## Calculated volume per atom and density of crystals of space group Pmmm

This table contains calculated volume per atom and density for 14 crystals of space group Pmmm. Method: PBE. Program: VASP 6.6.1. The mean atomic mass follows directly from the formula of each crystal and is not a result of the calculations.

```
crystal   volume per atom (Å³)  mean atomic mass (u)  density (g/cm³)
Rb                       97.77                    85              1.5
Si5Br2                   31.06                    43              2.3
Na4HF3                   13.22                    19              2.4
SiB                      11.98                    19              2.7
TiB4                      9.92                    18              3.0
Cu2H3                    13.25                    26              3.3
Sc3ZrF2                  21.44                    44              3.4
Si3Se2                   22.04                    48              3.6
Zr2H3                    14.69                    37              4.2
ZnGe2N                   17.67                    56              5.3
ZrTi3C4                  10.95                    35              5.4
Al4Co3Ni                 11.77                    43              6.1
In3SbAs2                 26.25                   103              6.5
Hf3S5                    16.71                    87              8.6
```

The volume per atom is largest for Rb (97.77 Å³) and smallest for TiB4 (9.92 Å³). A higher mean atomic mass mostly goes with a larger volume per atom in this set. The tendency does not hold in every case. Compare Hf3S5 and Si5Br2: the former has the higher mean atomic mass (87 u against 43 u), but its volume per atom is smaller (16.71 Å³ against 31.06 Å³).

PBE usually gives volumes slightly larger than measured, and therefore densities slightly too low.